**Table of mean nearest-neighbour distance and effective electron mass for crystals of space group R3 that contain oxygen**

For this exercise we computed the mean nearest-neighbour distance and effective electron mass of 9 crystals of space group R3 that contain oxygen with PBEsol, using VASP 6.6.1, and collected the results in the following table. Only the mean atomic mass stands apart here, as it is obtained from the formula and not from the calculations.

| crystal | mean nearest-neighbour distance (Å) | electron mass (mₑ) | mean atomic mass (u) |
|---|---|---|---|
| Li2VBiO6 | 1.92 | 1.187 | 37.0 |
| AlInGeSnO6 | 1.96 | 0.989 | 42.9 |
| Li2NbSbO6 | 1.98 | 0.740 | 32.5 |
| AlGaO3 | 1.89 | 0.331 | 28.9 |
| LuAl4In3O12 | 1.94 | 0.310 | 41.0 |
| Al2GaInO6 | 1.92 | 0.307 | 33.5 |
| YAlIn2O6 | 2.01 | 0.302 | 44.2 |
| LaAl2Ga5O12 | 1.93 | 0.286 | 36.7 |
| AlInO3 | 1.96 | 0.277 | 38.0 |

As for the effective electron mass, the two ends of the range are marked by Li2VBiO6 with 1.187 mₑ and by AlInO3 with 0.277 mₑ. If you compare the effective electron mass with the mean nearest-neighbour distance, you will not find a consistent pattern in this table. The calculations cannot tell us whether each of these crystals can be made, and a few of them exist only on paper.